Point defects in crystals that contain tin: calculated maximum shift of a host atom, density of states near the Fermi level and outward shift of the neighbours

Listed below are the maximum shift of a host atom, density of states near the Fermi level and outward shift of the neighbours of 15 point defects in crystals that contain tin, as calculated using PBEsol and the GPAW 26.7.0 code.

```
crystal      crystal structure                                                       defect  max. shift of a host atom (Å)  DOS within 0.4 eV of the Fermi level (states/eV per atom)  mean outward shift of neighbours (Å)
SiGe2Sn                   P3m1         Ge vacancy (next to 3 Ge and 1 Sn), cell of 35 atoms                           0.73                                                       0.18                                 -0.29
GeSn                  wurtzite                          Sn-on-Ge antisite, cell of 36 atoms                           0.13                                                       0.09                                  0.12
Si4GeSn3                   R3m            Sn-on-Si antisite (site 4 of 4), cell of 32 atoms                           0.20                                                       0.07                                  0.14
Si2Ge3Sn                  P3m1                          Ge-on-Sn antisite, cell of 24 atoms                           0.14                                                       0.08                                 -0.12
Si4Ge3Sn2C3               P3m1                   Si vacancy (site 2 of 4), cell of 35 atoms                           0.46                                                       0.18                                 -0.01
CdSnPbTe3                 P3m1         Te vacancy (next to 3 Pb and 3 Sn), cell of 23 atoms                           0.30                                                       0.30                                 -0.12
SiGe5Sn2                   R3m  Ge-on-Sn antisite (next to 1 Ge and 3 Sn), cell of 32 atoms                           0.16                                                       0.13                                 -0.13
Si3Ge2Sn                  P3m1                                 Sn vacancy, cell of 23 atoms                           0.65                                                       0.27                                 -0.51
Al3Sn                   I4/mmm                                 Sn vacancy, cell of 31 atoms                           0.91                                                       0.45                                 -0.19
Si4Ge3Sn                  P3m1  Ge-on-Si antisite (next to 1 Ge and 3 Sn), cell of 32 atoms                           0.04                                                       0.09                                  0.03
Ca2Ge2Sn                P4/mbm                                 Ca vacancy, cell of 29 atoms                           0.07                                                       0.45                                 -0.03
Si5Ge4Sn3C4               P3m1                   Sn vacancy (next to 3 C), cell of 47 atoms                           2.40                                                       0.22                                 -0.17
MgCu4Sn                  F-43m                                 Sn vacancy, cell of 23 atoms                           0.30                                                       0.33                                 -0.05
Si4GeSnC4                 P3m1                    C vacancy (site 1 of 4), cell of 29 atoms                           1.32                                                       0.12                                 -0.25
ZnSnTeC                    R3m                          Sn-on-Zn antisite, cell of 28 atoms                           0.21                                                       0.23                                  0.04
```

The outward shift of the neighbours ranges from -0.51 Å for the Sn vacancy in Si3Ge2Sn to 0.14 Å for the Sn-on-Si antisite in Si4GeSn3. As a rule, though not without exceptions, crystals whose outward shift of the neighbours is larger have a smaller maximum shift of a host atom. Not all crystals follow this pattern. The outward shift of the neighbours is larger for the Si vacancy in Si4Ge3Sn2C3 (-0.01 Å) than for the Ge-on-Sn antisite in SiGe5Sn2 (-0.13 Å), whereas the maximum shift of a host atom of the Si vacancy in Si4Ge3Sn2C3 (0.46 Å) is larger than that of the Ge-on-Sn antisite in SiGe5Sn2 (0.16 Å).